# Estimated Vickers hardness and elastic constant C33 in a set of crystals that contain nitrogen

The table below lists the estimated Vickers hardness and elastic constant C33 of 9 crystals that contain nitrogen, all of which were calculated with SevenNet-0 in SevenNet 0.13.0.

```
crystal            estimated Vickers hardness (GPa)  C33 (GPa)
B2PN (I-42d)                                   12.3      239.3
Sn3N4 (P6_3/m)                                  4.3      206.1
Al4InN5 (R3m)                                  13.2      389.3
Ge2SnN4 (R3m)                                  12.9      338.0
Ga4InN5 (R3m)                                  11.1      324.6
Al2PN (P3m1)                                    5.3      265.9
Al5GaAs2N4 (P31m)                               5.4      138.9
AlGa2N3 (P3m1)                                 13.9      367.2
GeSn2N4 (R3m)                                  11.3      297.5
```

At 13.9 GPa, the estimated Vickers hardness of AlGa2N3 is the highest in the table, whereas Sn3N4 has the lowest estimated Vickers hardness, with 4.3 GPa. Crystals with a higher estimated Vickers hardness tend to have a higher elastic constant C33 as well, although this is a general tendency and not a strict rule.

One exception can be seen when comparing B2PN with Ga4InN5. Although B2PN has the higher estimated Vickers hardness (12.3 GPa against 11.1 GPa), its elastic constant C33 of 239.3 GPa is lower than that of Ga4InN5, which is 324.6 GPa. A useful comparison is between Al2PN and Al5GaAs2N4: their estimated Vickers hardness is very similar at 5.3 GPa and 5.4 GPa, while their elastic constant C33 is clearly different at 265.9 GPa and 138.9 GPa.